The following table holds the band gap and maximum atomic spin moment of 12 crystals that contain fluorine. The values come from calculations in GPAW with PBEsol. Keep in mind where the structures come from. They were relaxed earlier with PBE. The mean atomic mass comes straight from the formula. It is not an output of the calculations.

```
crystal            structure  band gap (eV)  max. spin moment of an atom (μB)  mean atomic mass (u)
K2FeCuF6              P4/mmm            0.0                              3.90                    31
Mn2NF                   R-3m            0.0                              2.78                    36
NiSnPF                P4/mmm            0.0                              0.69                    57
FeF2                  rutile            0.2                              3.50                    31
FeSnF4                  Cmmm            0.2                              3.56                    42
ZnCo3F8                 P2/m            0.2                              2.63                    33
NaZr2CoF11              C2/m            0.4                              2.64                    32
VF2                   rutile            0.5                              2.59                    30
KNiF3       cubic perovskite            1.2                              1.56                    31
HfNiF6                 Fm-3m            1.4                              1.75                    44
KMnF3       cubic perovskite            2.2                              4.38                    30
HfMnF6                 Fm-3m            2.7                              4.48                    43
```

In this set, HfMnF6 has the largest maximum atomic spin moment: 4.48 μB. NiSnPF lies at the other end, with 0.69 μB. Now compare maximum atomic spin moment and mean atomic mass. In this table there is no clear relation between them. A similar maximum atomic spin moment does not mean a similar mean atomic mass. FeF2 and FeSnF4 show this. The maximum atomic spin moment is 3.50 μB against 3.56 μB, but the mean atomic mass is 31 u against 42 u.